Scope: 8 crystals that contain iodine. Quantities: density, minimum direct gap and volume per atom. Method: PBEsol, run in Quantum ESPRESSO. No calculation is needed for the mean atomic mass, which follows from the formula.

| crystal | structure | mean atomic mass (u) | density (g/cm³) | minimum direct gap (eV) | volume per atom (Å³) |
|---|---|---|---|---|---|
| Cs3RbI3Cl | R-3m | 112.54 | 4.4 | 3.682 | 42.3 |
| Mg2AsI | P3m1 | 62.61 | 3.9 | 1.548 | 26.4 |
| Tl2IBr | P4/mmm | 153.89 | 6.7 | 1.474 | 38.2 |
| Y6NiI10 | P-1 | 109.48 | 5.1 | 0.428 | 35.4 |
| Cs2KInI6 | Fm-3m | 118.11 | 4.2 | 1.282 | 46.9 |
| KGeI3 | cubic perovskite | 98.49 | 4.1 | 0.263 | 39.7 |
| CsPbI3 | P4/mbm | 144.16 | 5.1 | 1.331 | 47.0 |
| K3IO | Pm-3m | 52.04 | 3.0 | 1.108 | 29.1 |

Most crystals with a higher density also show a higher mean atomic mass. Compare Y6NiI10 and Cs2KInI6. The density is 5.1 g/cm³ for Y6NiI10 and 4.2 g/cm³ for Cs2KInI6, and the mean atomic mass is 109.48 u for Y6NiI10 and 118.11 u for Cs2KInI6. The crystal with the higher density thus has the lower mean atomic mass, against the tendency. Cs2KInI6 has the heavier atoms but is the less dense of the two. The reason is the room its atoms take up, with a volume per atom of 46.9 Å³ against 35.4 Å³ for Y6NiI10. Density is mean atomic mass over volume per atom, so the larger volume outweighs the higher mass. For the 3 crystals that contain potassium, the mean density is 3.8 g/cm³, compared with 5.0 g/cm³ for the others. The density ranges from 3.0 g/cm³ for K3IO to 6.7 g/cm³ for Tl2IBr.